**Computed change in volume per atom and distance to the site's neighbours for germanium-doped crystals**

Here are the change in volume per atom and distance to the site's neighbours I calculated for 10 germanium-doped crystals, using rigid-ion Morse as implemented in LAMMPS.

```
crystal    crystal structure                      defect  change in volume (%)  mean distance to neighbours (Å)
BaSnO3      cubic perovskite  Ge-doped, cell of 40 atoms                  -1.9                            1.957
Ba2SnO4               I4/mmm  Ge-doped, cell of 35 atoms                  -2.3                            1.938
TiO2                I4_1/amd  Ge-doped, cell of 54 atoms                  -0.6                            1.910
SnSiO4               P-42_1m  Ge-doped, cell of 24 atoms                  -2.9                            1.908
ZnSnO3                   R-3  Ge-doped, cell of 40 atoms                  -1.5                            1.906
Zn2SiSnO6             P2_1/c  Ge-doped, cell of 40 atoms                   1.0                            1.886
MgSiO3                  Imm2  Ge-doped, cell of 30 atoms                   1.5                            1.881
Zn2SiO4                I-42d  Ge-doped, cell of 28 atoms                   1.6                            1.713
SiO2                    C2/c  Ge-doped, cell of 24 atoms                   2.9                            1.708
ZrSiO4              I4_1/amd  Ge-doped, cell of 36 atoms                   1.4                            1.685
```

The distance to the site's neighbours ranges from 1.685 Å for Ge-doped ZrSiO4 up to 1.957 Å for Ge-doped BaSnO3. The change in volume per atom tends to move opposite to the distance to the site's neighbours, in the sense that crystals whose distance to the site's neighbours is larger mostly have a smaller change in volume per atom. An example that does not follow the pattern is Ge-doped BaSnO3, whose distance to the site's neighbours of 1.957 Å exceeds the 1.908 Å of Ge-doped SnSiO4, while the change in volume per atom of Ge-doped BaSnO3 (-1.9 %) is larger than that of Ge-doped SnSiO4 (-2.9 %). The same happens with Ge-doped Zn2SiO4 and Ge-doped ZrSiO4. At 1.713 Å, Ge-doped Zn2SiO4 has a larger distance to the site's neighbours than Ge-doped ZrSiO4 (1.685 Å), but its change in volume per atom (1.6 %) is still larger than that of Ge-doped ZrSiO4 (1.4 %). Among the crystals that contain tin, of which there are 5, the mean distance to the site's neighbours comes to 1.919 Å. The other crystals have a mean of 1.779 Å.